For 9 crystals of space group Fm-3m, the table gives the shear modulus and elastic constant C12 as calculated with PET-MAD-S 1.6 in UPET.

```
crystal,shear modulus (GPa),C12 (GPa)
LuYCl6,17.27,7.2
Cs2NaLaCl6,10.31,9.1
Cs2NaYCl6,12.58,9.8
Cs2NaScCl6,15.11,9.8
Cs2LiLaCl6,11.02,14.2
Y6ZnGaC2,57.05,40.1
ZrZn3,25.14,75.6
Nb3W,28.82,121.3
AlRe3,60.35,269.1
```

No crystal here exceeds AlRe3 in elastic constant C12, and none falls below LuYCl6. A higher shear modulus is, for the most part, accompanied by a higher elastic constant C12. LuYCl6 and Cs2LiLaCl6 go against this tendency: LuYCl6 has the higher shear modulus of the two (17.27 GPa against 11.02 GPa), yet its elastic constant C12, 7.2 GPa, is lower than that of Cs2LiLaCl6, 14.2 GPa. A mean elastic constant C12 of 10.0 GPa is found for the 5 crystals that contain chlorine, compared with 126.5 GPa for the rest. The calculations say nothing about whether each of these crystals can be made. Some of them have so far existed only on paper.